Below we give the density and volume per atom for 16 crystals of space group Immm, as calculated with PET-OMat-S+D3(BJ) in UPET 0.3.1. The mean atomic mass does not come from the calculations but follows directly from the formula.

\begin{tabular}{lrrr}
\hline
crystal & mean atomic mass (u) & density (g/cm³) & volume per atom (Å³) \\
\hline
TaI2Cl2 & 101 & 5.6 & 29.95 \\
Rb2PtSe2 & 105 & 6.0 & 28.80 \\
Sr2PdO3 & 55 & 6.1 & 15.06 \\
AlO & 21 & 2.8 & 12.60 \\
Hf3SnO8 & 65 & 8.6 & 12.53 \\
Hf3TiO8 & 59 & 8.2 & 12.02 \\
Sc3In2N5 & 43 & 6.1 & 11.82 \\
Hf3GeO8 & 61 & 8.6 & 11.81 \\
Hf3SiO8 & 58 & 8.5 & 11.31 \\
LiC & 9 & 1.4 & 11.08 \\
Sc4AlN5 & 28 & 4.3 & 10.69 \\
Zr2TiO6 & 36 & 5.8 & 10.42 \\
Ge3SnO8 & 39 & 6.2 & 10.31 \\
Sc3Al2N5 & 26 & 4.3 & 10.08 \\
SiGe3O8 & 31 & 5.7 & 9.15 \\
Si3GeO8 & 24 & 4.7 & 8.31 \\
\hline
\end{tabular}

The density and the mean atomic mass follow a common trend: where the density is higher, the mean atomic mass is usually higher too. Ge3SnO8 and TaI2Cl2 illustrate a departure: the density is 6.2 g/cm³ for Ge3SnO8 and 5.6 g/cm³ for TaI2Cl2, but the mean atomic mass of Ge3SnO8 (39 u) is lower than that of TaI2Cl2 (101 u). A larger volume per atom explains why TaI2Cl2 is less dense than Ge3SnO8 even with heavier atoms. Its 29.95 Å³ per atom exceeds the 10.31 Å³ of Ge3SnO8, and density depends on mean atomic mass divided by volume per atom.